Volume per atom, density and minimum direct gap across crystals that contain tellurium

Calculations with PBE in the unnamed plane-wave code gave the volume per atom, density and minimum direct gap listed here. The table holds 12 crystals that contain tellurium. Unlike the other columns, the mean atomic mass is not computed. The formula gives it.

```
crystal	structure	volume per atom (Å³)	mean atomic mass (u)	density (g/cm³)	minimum direct gap (eV)
SrTe	rock salt	37.92	108	4.71	2.5
SnTeO3	R3c	17.51	59	5.58	2.6
TeO2	P4_12_12	15.93	53	5.55	3.0
MgTe	zinc blende	34.48	76	3.66	2.3
BaTe	rock salt	44.08	132	4.99	2.0
TeO2	fluorite	13.02	53	6.79	2.4
Ge2Sb2Te5	P-3m1	31.28	114	6.06	0.6
PbTe	zinc blende	49.34	167	5.63	1.2
ZnTe	zinc blende	29.49	96	5.43	1.1
TeO2	P2_12_12_1	15.93	53	5.54	3.0
CdTe	zinc blende	36.24	120	5.50	0.6
PbTe	rock salt	35.44	167	7.85	0.8
```

As a rule, a higher mean atomic mass comes with a smaller minimum direct gap. The rule is not strict. PbTe (zinc blende) and Ge2Sb2Te5 are one exception. The mean atomic mass of PbTe (zinc blende) is higher (167 u against 114 u). But its minimum direct gap is larger (1.2 eV against 0.6 eV). For the 4 crystals that contain oxygen, the mean minimum direct gap comes to 2.8 eV. For all other crystals, it comes to 1.4 eV.